Volumes per atom of crystals that contain fluorine

For 15 crystals that contain fluorine, the table gives volumes per atom. The values come from PBE calculations that I run in VASP 6.6.1. No calculation goes into the mean atomic mass. The formula fixes it.

```
crystal,mean atomic mass (u),volume per atom (Å³)
Li2F (I4_1/amd),10.96,9.6
Na2HF (P-6m2),16.50,13.5
MgF3 (P-6m2),20.32,12.1
Si3F2 (P-3m1),24.45,17.8
KNaF2 (R-3m),25.02,16.2
Al3Si2F (P4/mmm),26.02,20.5
KCdCO3F (P-6m2),32.93,14.7
PtBF6 (R-3),39.98,10.5
Na2IF (R-3m),47.97,23.1
BaSnF4 (P4/nmm),55.34,18.8
GaSeF (F222),55.90,19.1
InAgF2 (P-3m1),65.17,18.4
TaCl2F (P6_3mc),67.71,21.4
Sn4F (Pm-3m),98.77,25.6
Lu3NbF (Pm-3m),127.36,21.4
```

- The volume per atom ranges from 9.6 Å³ for Li2F up to 25.6 Å³ for Sn4F.
- Crystals with a larger volume per atom mostly have a higher mean atomic mass as well, though not without exception.
- Si3F2 and PtBF6 go against this: Si3F2 has the larger volume per atom (17.8 Å³ against 10.5 Å³), yet its mean atomic mass is lower, 24.45 u against 39.98 u.